We calculated the formation energy, estimated Vickers hardness, density and mean nearest-neighbour distance for 14 crystals of space group P3m1, using PBEsol in VASP, and collected the results in the table that follows.

```
crystal     formation energy (eV/atom)  estimated Vickers hardness (GPa)  density (g/cm³)  mean nearest-neighbour distance (Å)
AlIn2Sb3                         −0.07                               3.5              5.3                                 2.74
GaAlSb2                          −0.10                               4.4              4.9                                 2.66
In4SbAs2P                        −0.13                               3.6              5.4                                 2.63
In6As5P                          −0.19                               4.0              5.5                                 2.61
GaAlAs2                          −0.36                               6.0              4.5                                 2.45
Ga3In3AsP5                       −0.26                               5.8              4.7                                 2.42
Ga3InAsP3                        −0.30                               6.5              4.6                                 2.39
GaAlP2                           −0.48                               7.2              3.2                                 2.36
Al2BSbP2                         −0.23                               8.0              3.5                                 2.22
Ga3As2N                          −0.12                               5.8              5.5                                 2.20
InBP2                             0.15                               6.5              4.4                                 2.12
GaInN2                           −0.25                              10.8              6.6                                 1.99
GaBPN                            −0.48                              18.1              4.5                                 1.77
AlB2N3                           −1.09                              28.7              3.4                                 1.59
```

Looking across the table, a higher estimated Vickers hardness tends to come with a smaller mean nearest-neighbour distance. The tendency does not hold for every pair. Ga3InAsP3 has the higher estimated Vickers hardness (6.5 GPa against 5.8 GPa for Ga3As2N), yet its mean nearest-neighbour distance of 2.39 Å is larger than that of Ga3As2N, at 2.20 Å.